We calculated the mean nearest-neighbour distance and elastic constant C33 of 12 crystals of three elements with SevenNet-l3i5. The runs were done in SevenNet. The table shows the results.

| crystal | mean nearest-neighbour distance (Å) | C33 (GPa) |
|---|---|---|
| VWC2 (P-6m2) | 2.05 | 710 |
| Ti3InN2 (P6_3/mmc) | 2.24 | 329 |
| Ni5CuRu (P-6m2) | 2.49 | 308 |
| FeNi4Pt2 (R-3m) | 2.53 | 377 |
| Ni5CuSn6 (P-3m1) | 2.57 | 144 |
| Al2Cu3Ru3 (R-3m) | 2.57 | 267 |
| Ti2MnCo (P4/mmm) | 2.57 | 297 |
| Al2Cu2Ag (R3m) | 2.63 | 183 |
| In4Sb3P (P-4m2) | 2.78 | 60 |
| In3Te2S (P-3m1) | 2.99 | 58 |
| SrSn2Sb2 (P-3m1) | 3.03 | 22 |
| Eu2TeSe (R-3m) | 3.15 | 46 |

The largest value of the elastic constant C33 is 710 GPa, for VWC2. The smallest is 22 GPa, for SrSn2Sb2. Crystals with a higher elastic constant C33 mostly have a smaller mean nearest-neighbour distance. One exception is FeNi4Pt2. It has a higher elastic constant C33 than Ti3InN2 (377 GPa against 329 GPa), but a larger mean nearest-neighbour distance (2.53 Å against 2.24 Å).